Computed maximum zone-centre phonon frequency without LO shift, minimum optical phonon frequency and formation energy for crystals that contain titanium

We calculated the maximum zone-centre phonon frequency without LO shift, minimum optical phonon frequency and formation energy of 10 crystals that contain titanium with PBE, using CP2K 2026.2. The results are given in the table.

```
crystal               max. phonon at Γ, no LO shift (cm⁻¹)  min. optical phonon at Γ (cm⁻¹)  formation energy (eV/atom)
TiGeSe4 (Cmmm)                                       248.2                              −55                      −0.449
TiTaAlW (F-43m)                                      312.4                              131                      −0.111
Ti3Sn (Fm-3m)                                        233.0                              153                      −0.162
Ti2CoNi3Si6 (Amm2)                                   376.4                               95                      −0.413
TiTaAl2 (P4/mmm)                                     301.9                              129                      −0.321
TiMoN2 (Imm2)                                        611.3                              241                      −1.092
Ti2Ni (antifluorite)                                 249.2                              220                       0.048
SrCaTi2O6 (I-42m)                                    794.2                             −141                      −3.139
Ba2TiPbO6 (Fm-3m)                                    678.1                              −32                      −2.381
TiNbO4 (Cmmm)                                        630.8                              113                      −2.751
```

At 0.048 eV/atom, the formation energy of Ti2Ni is the highest in the set. The formation energy of SrCaTi2O6 is the lowest, at −3.139 eV/atom. In general, a higher maximum zone-centre phonon frequency without LO shift goes with a lower formation energy, with some exceptions. An exception is TiTaAlW. Its maximum zone-centre phonon frequency without LO shift is higher than that of TiGeSe4 (312.4 cm⁻¹ against 248.2 cm⁻¹), but its formation energy is higher: −0.111 eV/atom against −0.449 eV/atom. For the 3 crystals that contain oxygen, the mean formation energy is −2.757 eV/atom, against −0.357 eV/atom for the rest.

In the table, imaginary phonon frequencies are given with a negative sign. Any structure with such a frequency is unstable in this form.